### Table of minimum direct gap and electron affinity for films that contain bromine

The table below collects the minimum direct gap and electron affinity for 10 films that contain bromine. Every value comes from an LDA calculation carried out in VASP. The crystal structures used here had already been relaxed with PBE before these calculations were run.

| crystal | crystal structure | film | minimum direct gap (eV) | electron affinity (eV) |
|---|---|---|---|---|
| CsAlBr4(001) | Pnma | 10.3 Å | 4.06 | 3.10 |
| Rb2SnBr6(111) | Fm-3m | 12.7 Å | 1.36 | 5.23 |
| Sr2Ca3Br10(001) | – | 11 Å, Sr at the surface | 3.90 | 2.31 |
| Ca3Pb2Br10(001) | – | 11 Å, Pb at the surface | 3.00 | 3.47 |
| K2SiBrF5(110) | – | 12 Å, Br at the surface | 1.41 | 2.89 |
| BiSb2I2Br(100) | P2_1 | 8.7 Å | 1.16 | 4.48 |
| Ca3Sn2Br10(001) | – | 11 Å, Sn at the surface | 2.88 | 3.64 |
| NaAgBrCl(11-20) | R3m | 8.3 Å | 2.26 | 3.74 |
| CaBr2(001) | – | 11 Å, Ca at the surface | 4.00 | 2.57 |
| CdBiS2Br(110) | C2/m | 7.8 Å | 1.91 | 4.52 |

Among the crystals listed, the largest electron affinity belongs to Rb2SnBr6(111) (5.23 eV) and the smallest electron affinity to Sr2Ca3Br10(001) (2.31 eV). The minimum direct gaps and electron affinities in the table broadly move in opposite directions, so that a crystal with a larger minimum direct gap usually has a smaller electron affinity. An example that runs the other way is Ca3Sn2Br10(001), whose minimum direct gap of 2.88 eV is larger than the 1.41 eV of K2SiBrF5(110), while its electron affinity, 3.64 eV, is larger than the 2.89 eV found for K2SiBrF5(110). Averaged over the 4 crystals that contain calcium, the electron affinity is 3.00 eV. For the remaining crystals the mean is 3.99 eV.